For 8 point defects in crystals that contain molybdenum the table gives maximum gap near the Fermi level, distance to the site's neighbours and change in volume per atom, each value calculated at the LDA level with CP2K.

| crystal | crystal structure | defect | max. gap near the Fermi level (eV) | mean distance to neighbours (Å) | change in volume (%) |
|---|---|---|---|---|---|
| MoSe2 | P6_3/mmc | 6.25% P, −3% biaxial strain in the (0001) plane | 0.426 | 2.374 | -2.1 |
| Mo4Se5S3 | P3m1 | 6.67% P | 0.445 | 2.410 | -1.5 |
| MoTeS | Cm | V-doped, cell of 27 atoms | 0.540 | 2.592 | -1.5 |
| Mo4Te5S3 | Pm | As-doped, cell of 24 atoms | 0.343 | 2.521 | -0.5 |
| Mo2Se3S | P3m1 | As-doped, cell of 24 atoms | 0.291 | 2.510 | -0.3 |
| Mo3SeS5 | Cm | 20% Cl | 0.472 | 2.515 | 0.8 |
| Mo2TeSeS2 | P3m1 | Bi-doped, cell of 24 atoms | 0.202 | 2.815 | 1.3 |
| MoS2 | P6_3/mmc | 6.25% I | 0.323 | 2.786 | 3.8 |

Looking across the table, a larger change in volume per atom tends to come with a larger distance to the site's neighbours. The tendency does not hold for every pair. As-doped Mo2Se3S has the larger change in volume per atom (-0.3 % against -1.5 % for V-doped MoTeS), yet its distance to the site's neighbours of 2.510 Å is smaller than that of V-doped MoTeS, at 2.592 Å. If you run down the column, Bi-doped Mo2TeSeS2 has the largest distance to the site's neighbours at 2.815 Å, and MoSe2 with 6.25% P has the smallest at 2.374 Å.